Electron affinity, minimum direct gap and ionisation energy for a set of films that contain aluminium

For 9 films that contain aluminium, the electron affinity, minimum direct gap and ionisation energy given here were calculated with TPSS, using VASP 6.6.1. The crystal structures had been relaxed with r2SCAN before these calculations were performed.

```
crystal            crystal structure    film  electron affinity (eV)  minimum direct gap (eV)  ionisation energy (eV)
AlBN2(11-20)                    P3m1   5.7 Å                     2.5                    2.570                   5.049
AlP(110)                 zinc blende  17.4 Å                     4.5                    1.611                   5.749
Li5AlO4(010)                    Pmmn   6.4 Å                     1.4                    3.308                   4.727
Al2InSb3(010)                   Imm2  20.0 Å                     4.1                    1.194                   4.721
Al4GaSb5(100)                   Imm2   8.7 Å                     4.0                    0.826                   4.841
ScAlN2(11-20)                   P3m1  10.0 Å                     1.8                    2.326                   4.146
AlGa2SbAs2(11-20)               P3m1  10.3 Å                     4.2                    1.017                   4.861
GaAlN2(100)                   Pca2_1  13.6 Å                     3.3                    2.384                   5.583
AlGa2Sb3(100)                   Imm2   8.7 Å                     3.9                    0.838                   4.656
```

Of all entries, the electron affinity is largest for AlP(110) and smallest for Li5AlO4(010), the values being 4.5 eV and 1.4 eV respectively. In general, a larger minimum direct gap goes together with a smaller electron affinity in this set, although the relation is not strict.

One departure from this pattern concerns AlP(110) and Al4GaSb5(100). The minimum direct gap of AlP(110) is larger (1.611 eV against 0.826 eV), while its electron affinity is larger (4.5 eV against 4.0 eV). A further exception is Al2InSb3(010), whose minimum direct gap is larger than that of AlGa2Sb3(100) (1.194 eV against 0.838 eV), yet whose electron affinity, at 4.1 eV, is larger than the 3.9 eV found for AlGa2Sb3(100). The 4 crystals that contain antimony have a mean electron affinity of 4.0 eV, against 2.7 eV for the remaining entries.